The table contains 9 crystals of space group P-3m1 together with their density, elastic constant C12, elastic constant C44 and longitudinal speed of sound, which were calculated with EAM in LAMMPS 22 Jul 2025.

| crystal | density (g/cm³) | C12 (GPa) | C44 (GPa) | longitudinal speed of sound (km/s) |
|---|---|---|---|---|
| Fe5Ni | 8.0 | 87 | 33 | 4.52 |
| Fe8CoNi3 | 8.3 | 100 | 37 | 4.77 |
| CoCu5 | 8.9 | 102 | 44 | 4.80 |
| FeCo3 | 8.6 | 156 | 48 | 5.21 |
| Fe3Co2Ni | 8.3 | 121 | 53 | 5.44 |
| Fe3Co2Pd | 9.1 | 137 | 54 | 5.43 |
| Fe2Ni9Pt | 10.4 | 133 | 63 | 5.17 |
| Fe3Co2Pt | 11.6 | 171 | 69 | 5.38 |
| Ti4W5 | 12.4 | 156 | 88 | 5.37 |

The highest elastic constant C12 in the table was found for Fe3Co2Pt, at 171 GPa, while the lowest elastic constant C12 was that of Fe5Ni, at 87 GPa. I found that a higher elastic constant C44 usually went together with a higher elastic constant C12.

Fe2Ni9Pt and FeCo3 went against this. With 63 GPa, Fe2Ni9Pt had a higher elastic constant C44 than FeCo3, which had 48 GPa. Even so, the elastic constant C12 of Fe2Ni9Pt, 133 GPa, was lower than that of FeCo3, 156 GPa. The elastic constant C12 increased steadily along the series Fe3Co2Ni 121 GPa, Fe3Co2Pd 137 GPa, Fe3Co2Pt 171 GPa, in which one element moved down its group. Splitting the table into the 4 crystals that contain nickel and the rest gave a mean elastic constant C12 of 110 GPa for the first group and 144 GPa for the second.